VASP 6.6.1 was used to calculate the gap between filled and empty levels and substitution energy of 11 point defects in crystals that contain caesium with PBEsol, and the results were entered in the table.

```
crystal	crystal structure	defect	gap between filled and empty levels (eV)	substitution energy (eV)
CsI	rock salt	Cl-doped, cell of 32 atoms	3.9	-0.5
Cs2AgBiBr6	Fm-3m	Sb-doped, cell of 40 atoms	0.8	0.4
CsHClF	Ima2	Se-doped, cell of 32 atoms	0.5	3.2
Cs3AlO3	P2_1/c	P-doped, cell of 28 atoms	0.5	5.1
CsRbSnI6	F-43m	Hf-doped, cell of 36 atoms	0.2	-3.0
CsRbCl2	P4/mmm	Te-doped, cell of 32 atoms	0.2	3.7
CsCdBr3	P6_3/mmc	In-doped, cell of 30 atoms	0.2	0.8
CsRbH2	P4/mmm	Ba-doped, cell of 32 atoms	0.0	0.6
Cs3Rb3IBr2Cl3	Cmm2	Te-doped, cell of 36 atoms	0.0	3.1
CsRbInAgBr6	F-43m	Mg-doped, cell of 40 atoms	0.0	-2.6
CsGeBr3	R3m	Bi-doped, cell of 35 atoms	0.0	0.8
```

P-doped Cs3AlO3 showed the highest substitution energy in the table (5.1 eV), while the lowest substitution energy, -3.0 eV, was found for Hf-doped CsRbSnI6. Sorting the crystals by gap between filled and empty levels left their values of substitution energy without any clear pattern. Averaged over the 3 crystals that contain chlorine, the substitution energy was 3.3 eV, and over the rest 0.2 eV.